The following table gives the maximum zone-centre phonon frequency without LO shift, lattice parameter a and elastic constant C12 of 7 crystals of space group P3m1. Every value in it was calculated with Stillinger-Weber in LAMMPS 22 Jul 2025.

| crystal | max. phonon at Γ, no LO shift (cm⁻¹) | a (Å) | C12 (GPa) |
|---|---|---|---|
| ZnCdHgSe3 | 313.58 | 4.193 | 42.3 |
| Zn2TeSe | 314.28 | 4.159 | 63.3 |
| Zn2CdHgSe4 | 321.24 | 4.146 | 45.2 |
| Hg4TeSe2S | 330.12 | 4.313 | 40.0 |
| Cd3Hg3Se5S | 351.48 | 4.259 | 37.5 |
| CdHg3TeS3 | 359.29 | 4.207 | 43.2 |
| Zn6TeSe2S3 | 449.55 | 4.004 | 76.2 |

The lattice parameter a ranges from 4.004 Å for Zn6TeSe2S3 up to 4.313 Å for Hg4TeSe2S. Where the lattice parameter a is larger, the elastic constant C12 is mostly lower. Not every pair fits. For Zn2TeSe and Zn2CdHgSe4 the lattice parameter a is 4.159 Å and 4.146 Å, the elastic constant C12 63.3 GPa and 45.2 GPa, so Zn2TeSe has the higher elastic constant C12 in spite of its larger lattice parameter a. Splitting the table into the 4 crystals that contain zinc and the rest, I find mean values of lattice parameter a of 4.125 Å and 4.260 Å.